## Point defects in crystals that contain iridium and their maximum atomic spin moment, distance to the site's neighbours and change in volume per atom

The table lists the maximum atomic spin moment, distance to the site's neighbours and change in volume per atom of 14 point defects in crystals that contain iridium. All values were calculated with PBEsol in the unnamed code.

| crystal | crystal structure | defect | max. spin moment of an atom (μB) | mean distance to neighbours (Å) | change in volume (%) |
|---|---|---|---|---|---|
| IrO2 | P4_2/mnm | Mn-doped, cell of 24 atoms | 2.24 | 1.9147 | −1.6 |
| CaIrO3 | Cmcm | Ta-doped, cell of 30 atoms | 0.35 | 1.9953 | 0.9 |
| NbVIr2O8 | Pmmm | Cl-doped, cell of 24 atoms | 0.66 | 2.2917 | 3.9 |
| MnIrB2P2 | P1 | S-doped, cell of 36 atoms | 2.07 | 2.4861 | 1.2 |
| Co3IrRu | Cm | 25% Cu | 1.34 | 2.5482 | −0.4 |
| Al4NiIr2Ru | R-3m | 6.25% Fe | 2.93 | 2.5671 | −0.1 |
| Co3Ir | Cmmm | 4.17% Zn | 1.79 | 2.5795 | 0.8 |
| Mn3AlIr4 | Im-3m | Ge-doped, cell of 32 atoms | 3.40 | 2.5845 | 0.4 |
| Al4CoCu2Ir | Cmm2 | Fe-doped, cell of 32 atoms | 1.74 | 2.6287 | 0.0 |
| La2Mn3Ir3Ge4 | P2/m | 25% In | 2.73 | 2.6314 | 4.3 |
| Zr2AuIrSn2 | R3m | Fe-doped, cell of 24 atoms | 0.73 | 2.6451 | −1.2 |
| CrIr3 | Cu3Au type | Pt-doped, cell of 32 atoms | 1.74 | 2.6890 | 0.3 |
| Al6Cu5Ir | Pmmm | Fe-doped, cell of 24 atoms | 0.30 | 2.6911 | −1.0 |
| FeIr4 | I4/m | Al-doped, cell of 30 atoms | 2.45 | 2.6913 | 0.6 |

Knowing the change in volume per atom of a crystal here says little about its maximum atomic spin moment.